For 10 crystals that contain oxygen, the shear modulus and transverse speed of sound were calculated with MACE-MPA-0 using MACE 0.3.16, and the table gives the results.

| crystal | structure | shear modulus (GPa) | transverse speed of sound (km/s) |
|---|---|---|---|
| MgNiO2 | P-3m1 | 105.61 | 4.63 |
| MgNiO2 | Fd-3m | 104.61 | 4.60 |
| HfWO4 | P4/mmm | 97.59 | 2.99 |
| ScGaCu2O4 | P-3m1 | 45.51 | 2.98 |
| Na4IrRuO6 | C2 | 45.03 | 2.83 |
| LaScTa2O8 | P2 | 42.47 | 2.45 |
| Ca2SiO4 | P2_1/c | 42.24 | 3.80 |
| HfTiMo2O8 | P2 | 33.02 | 2.42 |
| LiCuO | Cmme | 14.56 | 1.99 |
| Cs3Rb3Br2O2 | Fmmm | 10.72 | 1.68 |

Where the transverse speed of sound is higher, the shear modulus is usually higher too. The tendency fails for Ca2SiO4 and ScGaCu2O4. Although Ca2SiO4 has the higher transverse speed of sound, 3.80 km/s against 2.98 km/s, its shear modulus of 42.24 GPa is lower than the 45.51 GPa of ScGaCu2O4.